**Table of density and mean nearest-neighbour distance for crystals that contain antimony**

The data cover 10 crystals that contain antimony. Their density and mean nearest-neighbour distance were computed in the unnamed plane-wave code at the r2SCAN+D4 level. The mean atomic mass follows directly from the formula of each crystal.

| crystal | structure | density (g/cm³) | mean nearest-neighbour distance (Å) | mean atomic mass (u) |
|---|---|---|---|---|
| Al4SbPS3 | P-6m2 | 3.22 | 2.43 | 39.6 |
| Al6SbAs3P2 | Cm | 3.46 | 2.42 | 47.5 |
| Sb2O3 | P-3m1 | 6.92 | 2.23 | 58.3 |
| Sb2S3 | Pnma | 4.53 | 2.50 | 67.9 |
| CaZn2Sb2 | P-3m1 | 5.48 | 2.78 | 82.9 |
| AlInSbAs | P3m1 | 4.92 | 2.56 | 84.6 |
| GaAlSb2 | R3m | 4.90 | 2.65 | 85.1 |
| AgSbSeS | R3m | 6.37 | 2.78 | 85.2 |
| GaIn2Sb2As | P3m1 | 5.61 | 2.65 | 103.0 |
| AuSb2 | fluorite | 9.27 | 2.95 | 146.8 |

In most cases, the crystal with the higher density also has the higher mean atomic mass. Some pairs break this pattern. Sb2O3 and GaAlSb2 form an exception. The density of Sb2O3 is 6.92 g/cm³, against 4.90 g/cm³ for GaAlSb2. The mean atomic mass of Sb2O3 is 58.3 u, which is lower than the 85.1 u of GaAlSb2. Heavier atoms would raise the density of GaAlSb2. A larger volume per atom lowers it again. The volume per atom is 28.8 Å³ for GaAlSb2 and 14.0 Å³ for Sb2O3. The volume wins, and GaAlSb2 is the less dense of the two. The 4 crystals that contain aluminium have a mean density of 4.12 g/cm³. The other crystals have a mean of 6.36 g/cm³. The highest density in the table belongs to AuSb2, at 9.27 g/cm³. The lowest belongs to Al4SbPS3, at 3.22 g/cm³.